## Table of band gap, mean nearest-neighbour distance and formation energy for crystals that contain indium

The table lists band gap, mean nearest-neighbour distance and formation energy for 9 crystals that contain indium. All values are calculated with PBE in ABINIT 10.8.3.

| crystal | structure | band gap (eV) | mean nearest-neighbour distance (Å) | formation energy (eV/atom) |
|---|---|---|---|---|
| InBN2 | P-4m2 | 0.7 | 1.793 | 0.07 |
| AlGaIn2O6 | P-6m2 | 1.6 | 1.983 | -1.93 |
| ScGa2InO6 | R3 | 2.6 | 2.024 | -2.09 |
| GaIn2N3 | I-4m2 | 0.0 | 2.091 | -0.03 |
| ScZnInC2 | P-4m2 | 0.2 | 2.273 | 0.50 |
| GaInSbAs | R3m | 0.0 | 2.655 | -0.13 |
| In2Te2S | Cm | 0.0 | 2.663 | -0.36 |
| SrAl2In2 | Imm2 | 0.0 | 2.905 | -0.22 |
| In3Ag | P-6m2 | 0.0 | 3.090 | 0.03 |

On the whole, the larger the mean nearest-neighbour distance, the smaller the band gap. Against the trend, ScGa2InO6 has a larger mean nearest-neighbour distance than InBN2, 2.024 Å against 1.793 Å, while its band gap of 2.6 eV is larger than the 0.7 eV of InBN2. In3Ag tops the table in mean nearest-neighbour distance with 3.090 Å, and InBN2 comes last with 1.793 Å.